Crystals of space group Cmm2 that contain sulfur and their calculated band gap and lattice parameter b

Below are calculated values of the band gap and lattice parameter b for 9 crystals of space group Cmm2 that contain sulfur, obtained with PBEsol in VASP. The mean atomic mass needs no calculation, as it follows from the formula alone.

```
crystal      band gap (eV)  b (Å)  mean atomic mass (u)
Li2VSeS                0.0  8.251                 35.17
Mg3ZnSe2S2             2.3  8.113                 45.04
Mg3Zn3Cd2S8            2.1  7.880                 46.90
NbCu3S2O2              1.2  7.737                 47.46
Ti2TaVS8               0.0  8.270                 48.68
Mg3CdSe2S2             2.1  8.255                 50.92
Mg3HgSe2S2             1.5  8.274                 61.95
ZnCd3Se2S2             0.8  8.292                 78.08
Zn3CdTe2S2             0.7  8.308                 78.48
```

Of all the crystals listed, Zn3CdTe2S2 has the largest lattice parameter b (8.308 Å) and NbCu3S2O2 the smallest (7.737 Å). There is a general tendency for the mean atomic mass to be higher where the lattice parameter b is larger. A counterexample is Li2VSeS, whose lattice parameter b (8.251 Å) is larger than that of NbCu3S2O2 (7.737 Å) but whose mean atomic mass (35.17 u) is lower than the value for NbCu3S2O2 (47.46 u).